In the following table, 6 crystals of two elements are compared by their density of states at the Fermi level and Drude plasma energy. These values come from calculations with PBEsol in VASP. Unlike the other columns, the mean atomic mass was not calculated in the runs but simply worked out from the formula.

| crystal | structure | mean atomic mass (u) | DOS at the Fermi level (states/eV per atom) | Drude plasma energy (eV) |
|---|---|---|---|---|
| Pt3Sn | Cu3Au type | 176 | 0.31 | 2.356 |
| InPt3 | Cu3Au type | 175 | 0.81 | 4.943 |
| TaSi2 | Cmcm | 79 | 0.43 | 4.660 |
| NiCu | R-3m | 61 | 0.78 | 5.435 |
| CaGa2 | R-3m | 60 | 0.65 | 5.726 |
| TiSi2 | fluorite | 35 | 1.25 | 5.249 |

Crystals with a higher Drude plasma energy mostly have a lower mean atomic mass, although this is a tendency and not a strict rule. InPt3 departs from this tendency: its Drude plasma energy is higher than that of TaSi2 (4.943 eV against 4.660 eV), yet its mean atomic mass is higher (175 u against 79 u). The Drude plasma energy ranges from 2.356 eV for Pt3Sn up to 5.726 eV for CaGa2.